For each of 10 crystals that contain platinum, elastic constant C12, shear modulus and minimum optical phonon frequency are given. These were obtained with PET-MAD-S 1.6, run in UPET.

\begin{tabular}{lrrr}
\hline
crystal & C12 (GPa) & shear modulus (GPa) & min. optical phonon at Γ (cm⁻¹) \\
\hline
NbCuPtRu (P4mm) & 258 & 45.52 & 109.39 \\
InPt6Bi (P4/mmm) & 152 & 58.01 & 60.01 \\
Zr4PdPt3Ge4 (P-43m) & 119 & 50.15 & 92.81 \\
Cu2AgPt (I4/mmm) & 102 & 46.38 & 107.55 \\
PdPtPbSb (P3m1) & 88 & 28.43 & 75.67 \\
NaPdPtSb (P3m1) & 81 & 15.84 & 95.13 \\
Sr2HgPt (R3m) & 52 & 11.51 & 50.57 \\
La3Pt3Sb4 (I-43d) & 50 & 31.12 & 40.73 \\
Cd3PtTeSe3 (P4/mmm) & 39 & 27.44 & -53.17 \\
Zr3PtS8 (R-3m) & 26 & 24.65 & -32.64 \\
\hline
\end{tabular}

Where the elastic constant C12 is higher, the minimum optical phonon frequency is usually higher as well. Compare InPt6Bi (elastic constant C12 152 GPa, minimum optical phonon frequency 60.01 cm⁻¹) with NaPdPtSb (elastic constant C12 81 GPa, minimum optical phonon frequency 95.13 cm⁻¹). InPt6Bi has the higher elastic constant C12, yet the lower minimum optical phonon frequency. In the phonon table, an imaginary frequency is listed as a negative value. Such a mode means that the structure is unstable as given.